## Data memo: change in volume per atom and distance to the site's neighbours of point defects in crystals that contain titanium

Scope: 8 point defects in crystals that contain titanium. Quantities: change in volume per atom and distance to the site's neighbours. Method: PBE+D3(BJ), run in VASP 6.6.1.

```
crystal     crystal structure                      defect  change in volume (%)  mean distance to neighbours (Å)
Ti2TeSe2S               P-3m1                       25% P                −3.182                             2.38
ZrTiSeS3                 P3m1   P-doped, cell of 24 atoms                −1.092                             2.43
ZrTiSn2S8                P3m1                     12.5% P                −1.093                             2.49
Hf2TiSe3S3               P3m1                    16.7% As                 0.086                             2.58
TiSn2Se2S4                 Cm                      25% Cl                 0.910                             2.68
TiSn3SeS7                P3m1  Bi-doped, cell of 36 atoms                 0.762                             2.71
TiSnSe4                 P-3m1  Br-doped, cell of 24 atoms                 1.423                             2.72
TiSn2Se6                P-3m1  As-doped, cell of 36 atoms                −0.529                             2.72
```

Mean distance to the site's neighbours: 2.66 Å for the 5 crystals that contain tin, 2.46 Å for the rest. Sorting by distance to the site's neighbours shows a tendency: a larger distance to the site's neighbours is usually paired with a larger change in volume per atom. The tendency does not hold for As-doped TiSn2Se6 and TiSn2Se2S4 with 25% Cl. Although As-doped TiSn2Se6 has the larger distance to the site's neighbours, 2.72 Å against 2.68 Å, its change in volume per atom of −0.529 % is smaller than the 0.910 % of TiSn2Se2S4 with 25% Cl.